Change in volume per atom, distance to the site's neighbours and substitution energy for a set of point defects in crystals that contain lithium

Below are change in volume per atom, distance to the site's neighbours and substitution energy of 12 point defects in crystals that contain lithium. They come from PBEsol calculations run in the unnamed plane-wave code.

| crystal | crystal structure | defect | change in volume (%) | mean distance to neighbours (Å) | substitution energy (eV) |
|---|---|---|---|---|---|
| LiMg7 | P-6m2 | Cu-doped, +0.5% biaxial strain in the (0001) plane, cell of 24 atoms | -2.17 | 3.0549 | 0.4 |
| LiAg2Sn | Heusler | Hf-doped, cell of 32 atoms | 0.46 | 2.8018 | 1.7 |
| Li3N | P6/mmm | S-doped, cell of 32 atoms | 6.24 | 2.2880 | -1.1 |
| LiLaTi2O6 | Pmm2 | Hf-doped, cell of 40 atoms | 2.15 | 2.0431 | -0.5 |
| LiZrAlPd | F-43m | Na-doped, cell of 32 atoms | 1.19 | 2.7892 | 1.6 |
| LiZn3CdPt3 | P-4m2 | Au-doped, cell of 32 atoms | 1.38 | 2.7560 | 1.2 |
| NaLiAg2Cl4 | Pmm2 | Ca-doped, cell of 32 atoms | 3.75 | 2.7265 | -0.5 |
| LiTi2O4 | Imm2 | H-doped, cell of 35 atoms | -0.06 | 2.0608 | 5.0 |
| LiNbO2 | P6_3/mmc | W-doped, cell of 32 atoms | -0.46 | 2.1048 | 3.4 |
| LiRuBi2O6 | P2_1/c | Sn-doped, cell of 40 atoms | -0.39 | 2.3734 | -0.6 |
| NaLi4F5 | I4/mmm | Zn-doped, cell of 50 atoms | 4.02 | 2.2600 | 5.0 |
| NaLiAl2O4 | C2/m | Ag-doped, cell of 32 atoms | 2.54 | 2.3337 | 3.7 |

Between the substitution energy and the distance to the site's neighbours, this table shows no clear connection. Each defect is neutral. Its energy is given for atoms exchanged with the pure elements.